## Results on formation energy, volume per atom and density for crystals of space group Fm-3m that contain rhenium

For 7 crystals of space group Fm-3m that contain rhenium, formation energy, volume per atom and density were calculated with GPAW 26.7.0 at the PBEsol level, and the results are collected below. The mean atomic mass is not a calculated result but follows from the formula.

```
crystal    mean atomic mass (u)  formation energy (eV/atom)  volume per atom (Å³)  density (g/cm³)
K2ReCl6                    53.0                       -1.34                25.732              3.4
Cs2ReCl6                   73.9                       -1.41                29.434              4.2
Ca2ScReO6                  40.7                       -2.65                12.262              5.5
Sr2ScReO6                  50.2                       -2.76                12.665              6.6
Ba2NaReO6                  58.0                       -2.37                14.132              6.8
NaRePb2O6                  72.0                       -1.43                13.310              9.0
AlRe3                     146.4                        0.03                14.312             17.0
```

Where the volume per atom is larger, the formation energy is usually higher too. For Cs2ReCl6 and AlRe3, things go the other way: Cs2ReCl6 leads in volume per atom with 29.434 Å³ against 14.312 Å³, but its formation energy is lower, at -1.41 eV/atom compared with 0.03 eV/atom. With almost equal volumes per atom, 14.132 Å³ for Ba2NaReO6 and 14.312 Å³ for AlRe3, the two still differ in formation energy: -2.37 eV/atom against 0.03 eV/atom.